### On the gap between filled and empty levels and maximum atomic spin moment of point defects in crystals that contain lithium

Calculations with r2SCAN in VASP provide the gap between filled and empty levels and maximum atomic spin moment of the 9 point defects in crystals that contain lithium gathered in the table below.

| crystal | crystal structure | defect | gap between filled and empty levels (eV) | max. spin moment of an atom (μB) |
|---|---|---|---|---|
| LiV2O5 | Pnma | Ti-doped, cell of 32 atoms | 0.77 | 0.94 |
| LiF | rock salt | F vacancy, cell of 53 atoms | 1.82 | 0.01 |
| LiInS2 | I-42d | 6.25% Sb | 0.79 | 0.34 |
| LiH | rock salt | 6.25% Ni | 0.00 | 0.77 |
| LiMn2InTe4 | I-42m | Mn vacancy, cell of 31 atoms | 0.00 | 4.35 |
| LiNbO3 | R3c | 7.14% Te | 0.36 | 0.21 |
| LiGa2AgTe4 | I-4 | Mn-doped, cell of 32 atoms | 0.00 | 4.19 |
| LiCr3O8 | Pnnm | Mg-doped, cell of 48 atoms | 0.00 | 2.76 |
| Li2MnN2 | P-3m1 | 6.25% C | 0.21 | 2.97 |

The gap between filled and empty levels and the maximum atomic spin moment tend to run in opposite directions: where the gap between filled and empty levels is larger, the maximum atomic spin moment is mostly smaller. The tendency does not hold everywhere. Compared with LiH with 6.25% Ni, Li2MnN2 with 6.25% C has the larger gap between filled and empty levels (0.21 eV against 0.00 eV) but a maximum atomic spin moment that is larger, 2.97 μB against 0.77 μB.